Here you will find 6 films with (100) faces together with their electron affinity, minimum direct gap and ionisation energy. Every value comes from a revPBE calculation run in Quantum ESPRESSO. The geometries going into these calculations come from a prior relaxation with PBE.

```
crystal         crystal structure                     film  electron affinity (eV)  minimum direct gap (eV)  ionisation energy (eV)
AlGaO3(100)                     –  12 Å, Al at the surface                     3.6                      3.1                    6.69
AlGa2InO6(100)                  –  12 Å, In at the surface                     4.1                      2.4                    6.47
ScAlGa2O6(100)                  –  12 Å, Sc at the surface                     2.9                      3.4                    6.38
SiGe2(100)                  I-4m2          8.0 Å, H-capped                     3.2                      1.3                    4.51
Si2Sn(100)                   C2/m         18.5 Å, H-capped                     3.8                      0.5                    4.34
KLaPdO3(100)                 C2/m                   19.6 Å                     2.4                      0.7                    2.73
```

If you sort by minimum direct gap, ScAlGa2O6(100) comes out on top with 3.4 eV, while Si2Sn(100) sits at the bottom with 0.5 eV. Looking at ionisation energy and minimum direct gap side by side, most crystals with a higher ionisation energy also show a larger minimum direct gap. One exception is AlGaO3(100). Its ionisation energy is higher than that of ScAlGa2O6(100) (6.69 eV against 6.38 eV), yet its minimum direct gap is smaller (3.1 eV against 3.4 eV).